Calculated elastic constant C33 and density of crystals that contain zirconium

Given below: elastic constant C33 and density of 15 crystals that contain zirconium. All values were calculated with PET-OMat-S, using UPET 0.3.1.

```
crystal	structure	C33 (GPa)	density (g/cm³)
BaZrAl6	P4/mmm	100	3.9
ZrMoN2	P-3m1	514	8.0
Zr2HfCN2	I4/mmm	481	9.0
ZrTiS2	P4mm	100	5.0
Zr6AlSiC4	P-6m2	274	5.8
ZrCo6NiGe5	P-6m2	377	8.5
ZrNb4VN6	P3m1	354	7.6
Ba2ZrTiO6	P4mm	182	5.9
ZrHf2MoN4	P4mm	507	10.9
ZrHfCN	P3m1	493	9.9
ZrNb2CN2	I4/mmm	487	7.5
ZrHfN2	P4/mmm	504	10.4
Zr2InS3	P-3m1	38	4.9
ZrSeS	R3m	78	4.4
Zr2Co2SbAs	R3m	226	7.7
```

The highest density belongs to ZrHf2MoN4, at 10.9 g/cm³. The lowest belongs to BaZrAl6, at 3.9 g/cm³. Elastic constant C33 and density mostly rise together: a higher elastic constant C33 usually means a higher density. ZrMoN2 and ZrHfCN go against this. ZrMoN2 has the higher elastic constant C33 (514 GPa against 493 GPa), yet its density is lower: 8.0 g/cm³ against 9.9 g/cm³. Average density of the 4 crystals that contain hafnium: 10.1 g/cm³. Of the others: 6.3 g/cm³.